Listed below are 10 point defects in crystals that contain tungsten, each with its change in volume per atom, distance to the site's neighbours and density of states near the Fermi level as calculated with PBEsol in the unnamed code.

```
crystal   crystal structure                      defect  change in volume (%)  mean distance to neighbours (Å)  DOS within 0.4 eV of the Fermi level (states/eV per atom)
WMoSi2C4               P3m1  Ga-doped, cell of 32 atoms                   1.0                            2.010                                                      0.395
WSiC2                   R3m  Al-doped, cell of 28 atoms                   1.1                            2.021                                                      0.375
WMoN2                 P-3m1  Hf-doped, cell of 36 atoms                   0.9                            2.190                                                      0.430
WN                  WC type                     12.5% F                   3.6                            2.354                                                      0.423
TaWN2                  Pmm2  Sb-doped, cell of 32 atoms                   2.3                            2.383                                                      0.331
ReW6                   C2/m                     4.17% V                  -0.6                            2.692                                                      0.609
W2Mo3Si3               Ibam                    8.33% Bi                   3.1                            2.706                                                      0.615
WMo5                   P2/m                    16.7% Ta                   0.3                            2.737                                                      0.602
TiW7                   Cmmm                    14.3% Ta                   1.3                            2.767                                                      0.663
W                     Pm-3n                    3.12% Ti                  -0.1                            2.920                                                      0.451
```

At the top of the range in density of states near the Fermi level stands TiW7 with 14.3% Ta with 0.663 states/eV per atom, while Sb-doped TaWN2, with 0.331 states/eV per atom, sits at the bottom. A larger distance to the site's neighbours is, for the most part, accompanied by a higher density of states near the Fermi level. Against this tendency, W with 3.12% Ti has a larger distance to the site's neighbours than W2Mo3Si3 with 8.33% Bi (2.920 Å against 2.706 Å) but a lower density of states near the Fermi level (0.451 states/eV per atom against 0.615 states/eV per atom). For the 3 crystals that contain nitrogen, the density of states near the Fermi level averages 0.395 states/eV per atom, whereas the other crystals average 0.530 states/eV per atom.